Unnamed-code calculations with LDA give the maximum shift of a host atom, defect formation energy and outward shift of the neighbours of the 6 point defects in crystals that contain antimony listed here.

| crystal | crystal structure | defect | max. shift of a host atom (Å) | defect formation energy (eV) | mean outward shift of neighbours (Å) |
|---|---|---|---|---|---|
| Mg6CuSb | Amm2 | Cu-on-Sb antisite, cell of 32 atoms | 0.325 | 1.0 | -0.19 |
| Al3Ga3Sb5As | Cm | As-on-Sb antisite (site 3 of 5), cell of 24 atoms | 0.150 | -0.5 | -0.13 |
| Bi3Sb3Te5Se4 | – | Se-on-Te antisite (site 5 of 5), sheet, cell of 30 atoms | 0.049 | -0.2 | -0.02 |
| Nb3Sb | P4_2/mmc | Nb-on-Sb antisite, −2.4% biaxial strain in the (001) plane, cell of 32 atoms | 0.024 | 0.2 | -0.01 |
| GaIn3SbP3 | R3m | Sb-on-Ga antisite, cell of 32 atoms | 0.350 | 1.7 | 0.21 |
| GaInSbAs | R3m | Sb-on-Ga antisite, cell of 52 atoms | 0.326 | 1.1 | 0.23 |

Where the maximum shift of a host atom is larger, the defect formation energy is usually higher too. The As-on-Sb antisite in Al3Ga3Sb5As and the Nb-on-Sb antisite in Nb3Sb run against this trend. The maximum shift of a host atom of the As-on-Sb antisite in Al3Ga3Sb5As is larger (0.150 Å against 0.024 Å), but its defect formation energy is lower (-0.5 eV against 0.2 eV). Crystals that contain gallium (3 in total) average 0.275 Å in maximum shift of a host atom, the others 0.133 Å.